For this part of the work we calculated the band gaps of 13 crystals that contain lithium, using G0W0@HSE06 as implemented in VASP, and the results are collected in the table below. The structures used here were relaxed beforehand with r2SCAN. The mean atomic mass depends only on the formula, so it is not an outcome of the calculations.

<table>
<tr><th>crystal</th><th>structure</th><th>band gap (eV)</th><th>mean atomic mass (u)</th></tr>
<tr><td>Li2HfF6</td><td>P-31m</td><td>12.51</td><td>34.0</td></tr>
<tr><td>LiAlO2</td><td>R3m</td><td>5.18</td><td>16.5</td></tr>
<tr><td>LiAlSe2</td><td>I-42d</td><td>4.76</td><td>48.0</td></tr>
<tr><td>Li3Al2GaO6</td><td>Cm</td><td>4.54</td><td>20.0</td></tr>
<tr><td>LiGaSeS</td><td>I2_12_12_1</td><td>4.48</td><td>46.9</td></tr>
<tr><td>Li3AlGa2O6</td><td>Cm</td><td>4.05</td><td>23.6</td></tr>
<tr><td>LiGaO2</td><td>R3m</td><td>3.61</td><td>27.2</td></tr>
<tr><td>LiNbO2</td><td>P6_3/mmc</td><td>2.70</td><td>33.0</td></tr>
<tr><td>LiIrS2</td><td>P-3m1</td><td>2.29</td><td>65.8</td></tr>
<tr><td>Li3As</td><td>Fm-3m</td><td>1.91</td><td>23.9</td></tr>
<tr><td>Li9SbAs2</td><td>Immm</td><td>1.66</td><td>27.8</td></tr>
<tr><td>Li9Sb2As</td><td>Immm</td><td>1.43</td><td>31.7</td></tr>
<tr><td>Li3Sb</td><td>I4/mmm</td><td>1.31</td><td>35.6</td></tr>
</table>

Among these crystals, Li2HfF6 has the largest band gap, at 12.51 eV, while Li3Sb has the smallest, at 1.31 eV. No consistent trend links the band gap to the mean atomic mass across these crystals. The 3 crystals that contain antimony have a mean band gap of 1.47 eV, against 4.60 eV for the remaining ones.